# Crystals that contain oxygen: band gap and density

The values in the table come from r2SCAN calculations in VASP 6.6.1 and give the band gap and density of 11 crystals that contain oxygen.

\begin{tabular}{lrrr}
\hline
crystal & structure & band gap (eV) & density (g/cm³) \\
\hline
LiAlO2 & P4\_12\_12 & 5.5 & 2.6 \\
Mg3ScAl3In2O12 & Cm & 3.8 & 4.4 \\
LaB2BrO4 & P-1 & 4.1 & 4.5 \\
GeSiO3 & cubic perovskite & 2.8 & 5.4 \\
MgCd3Cu2O6 & P3m1 & 0.0 & 6.0 \\
Hf2Al2O7 & C2/m & 4.2 & 6.5 \\
NaLiTa2O6 & P4/mmm & 2.8 & 6.6 \\
Ga2CuAgO4 & P-6m2 & 0.6 & 6.8 \\
HfAl2SnO6 & P4/mmm & 1.9 & 7.4 \\
BaSrPb2O6 & P4/mmm & 0.0 & 7.9 \\
Co4CuPt3O8 & R-3m & 0.0 & 10.4 \\
\hline
\end{tabular}

The band gap and the density largely run against each other: a larger band gap usually comes with a lower density. An exception is HfAl2SnO6: its band gap of 1.9 eV is larger than that of MgCd3Cu2O6 (0.0 eV), while its density of 7.4 g/cm³ is higher than that of MgCd3Cu2O6 (6.0 g/cm³). Another exception appears with Hf2Al2O7 and Mg3ScAl3In2O12. The band gap of Hf2Al2O7 is larger, 4.2 eV compared with 3.8 eV for Mg3ScAl3In2O12, but its density (6.5 g/cm³) is higher than that of Mg3ScAl3In2O12 (4.4 g/cm³). Co4CuPt3O8 has the highest density in the table, 10.4 g/cm³, and LiAlO2 has the lowest, 2.6 g/cm³. Of the crystals in the table, 3 contain copper. Their mean density is 7.7 g/cm³, that of the others 5.7 g/cm³.